**Crystals that contain oxygen: minimum direct gap and effective electron mass**

Below are the minimum direct gap and effective electron mass of 12 crystals that contain oxygen. They were calculated, not measured. The method was PBE, and the program was GPAW.

```
crystal      structure  minimum direct gap (eV)  electron mass (mₑ)
AlH3O3      P2_12_12_1                      5.8                0.42
SiO2               I-4                      5.7                0.56
Si3GeO8          P-4m2                      4.7                0.58
YScB2O6            R-3                      4.5                1.80
HfSiO4           P-3m1                      3.9                0.79
SrHf2PbO6         I4mm                      3.6                0.42
LaScO3            P2/m                      3.1                1.26
BaCaMgTeO6       F-43m                      2.2                0.35
Mg2HfTiO6       P4/mmm                      1.1                0.27
AlNi2SbO6           R3                      0.9                0.36
HfSnSO2         P4/mmm                      0.8                0.14
Bi4PBrO4          C2/m                      0.4                0.18
```

The table shows a tendency. A larger effective electron mass usually comes with a larger minimum direct gap. LaScO3 does not fit this pattern when set beside AlH3O3. Its effective electron mass is larger, 1.26 mₑ against 0.42 mₑ. Its minimum direct gap is smaller, 3.1 eV against 5.8 eV.

Split the table into the 3 crystals that contain silicon and the others. The mean minimum direct gap is 4.8 eV in the first group. It is 2.5 eV in the second. The minimum direct gap ranges from 0.4 eV for Bi4PBrO4 to 5.8 eV for AlH3O3.